Crystals that contain sulfur: formation energy and density

The following table gives the formation energy and density for 14 crystals that contain sulfur. Every entry is the result of a PET-MAD-S 1.6+D3(BJ) calculation performed with UPET 0.3.1.

| crystal | formation energy (eV/atom) | density (g/cm³) |
|---|---|---|
| Ga2SeS (R3m) | -0.76 | 4.555 |
| Sb4TeSeS2I4 (Pm) | -0.48 | 5.471 |
| AlPS4 (P222) | -0.75 | 2.027 |
| P2S3 (P2_1/c) | -0.26 | 2.327 |
| InSbTe2S (R3m) | -0.36 | 6.041 |
| Ga8Te2Se3S3 (P3m1) | -0.64 | 4.844 |
| SnSeS (Cm) | -0.51 | 5.180 |
| Mg3SeS2 (R3) | -1.64 | 2.546 |
| Zn2Cd2TeSe2S (P3) | -0.74 | 5.431 |
| In8Se7S (P3m1) | -0.68 | 5.401 |
| Bi2S3 (Pnnm) | -0.45 | 6.652 |
| W3MoSe2S6 (Imm2) | -0.93 | 7.411 |
| Sb8Te3Se2S7 (Pm) | -0.28 | 5.220 |
| Sb4Se3S3 (Pm) | -0.33 | 5.214 |

Of the crystals in the table, P2S3 has the highest formation energy, -0.26 eV/atom, and Mg3SeS2 the lowest, -1.64 eV/atom. For these crystals, formation energy and density seem to vary independently of one another.